This table holds calculated shear modulus, transverse speed of sound and mean nearest-neighbour distance for 12 crystals that contain hafnium. The method is PET-MAD-S 1.6, and the program is UPET 0.3.1.

```
crystal     structure  shear modulus (GPa)  transverse speed of sound (km/s)  mean nearest-neighbour distance (Å)
HfGe2SnO8         I-4                 81.7                             3.270                                1.828
HfTiN2            R3m                 76.8                             3.111                                2.027
Hf2NbWO8           P1                 84.8                             2.981                                2.052
Hf3TiMo2N6      P-62m                183.5                             4.030                                2.182
HfNb2MoN4        Pmm2                182.5                             4.265                                2.197
Zr2HfTiN4        Imm2                171.3                             4.480                                2.226
ZrHf3Nb4N8      P-6m2                179.7                             4.165                                2.227
Zr2HfN3        I4/mmm                133.9                             3.794                                2.260
Zr2HfCN2       I4/mmm                151.0                             4.085                                2.286
HfRuWC          P-6m2                106.7                             2.728                                2.316
HfZnP2            R3m                 17.9                             1.783                                2.426
HfTaSi           Pnma                100.8                             2.861                                2.637
```

The transverse speed of sound ranges from 1.783 km/s for HfZnP2 up to 4.480 km/s for Zr2HfTiN4. Crystals with a higher shear modulus mostly have a higher transverse speed of sound too. Zr2HfTiN4 and Hf3TiMo2N6 are one counterexample. The shear modulus of Hf3TiMo2N6 (183.5 GPa) is higher than that of Zr2HfTiN4 (171.3 GPa), but the transverse speed of sound of Hf3TiMo2N6 (4.030 km/s) is lower than that of Zr2HfTiN4 (4.480 km/s).